Computed defect formation energy and outward shift of the neighbours of selected antimony vacancies in crystals that contain arsenic

Table contents: defect formation energy and outward shift of the neighbours of 8 antimony vacancies in crystals that contain arsenic, from PET-MAD-S 1.6 calculations performed with UPET.

```
crystal      crystal structure                                                                                defect  defect formation energy (eV)  mean outward shift of neighbours (Å)
ZrHfSbAs                P6_3mc                                                          Sb vacancy, cell of 31 atoms                          3.54                                   0.1
Ga2InSb2As                P3m1                                           Sb vacancy (next to 4 Ga), cell of 23 atoms                          3.32                                   0.0
Al2Ga3Sb4As               Imm2                                            Sb vacancy (site 1 of 4), cell of 49 atoms                          3.26                                  −0.1
In2SbAs                  P-4m2                                                          Sb vacancy, cell of 31 atoms                          2.53                                  −0.2
In3Sb2As                  Imm2                Sb vacancy, +2.25% biaxial strain in the (001) plane, cell of 29 atoms                          2.59                                  −0.2
AlGa3Sb3As                 R3m  Sb vacancy (site 3 of 3), −1.5% biaxial strain in the (0001) plane, cell of 31 atoms                          3.27                                  −0.2
Ga2SbAs                    R3m                                                          Sb vacancy, cell of 51 atoms                          2.74                                  −0.3
CaZn2SbAs                 P3m1                                                          Sb vacancy, cell of 29 atoms                          2.21                                  −0.3
```

The highest defect formation energy is found for the Sb vacancy in ZrHfSbAs, the lowest defect formation energy for the Sb vacancy in CaZn2SbAs. In most cases the defect formation energy is higher where the outward shift of the neighbours is larger. Compared with the Sb vacancy in Ga2SbAs, the Sb vacancy in In2SbAs has a larger outward shift of the neighbours (−0.2 Å against −0.3 Å), while its defect formation energy is lower (2.53 eV against 2.74 eV). Mean defect formation energy: 3.15 eV for the 4 crystals that contain gallium, 2.72 eV for the rest.

All defects are neutral, and their energies refer to exchange of atoms with the pure elements.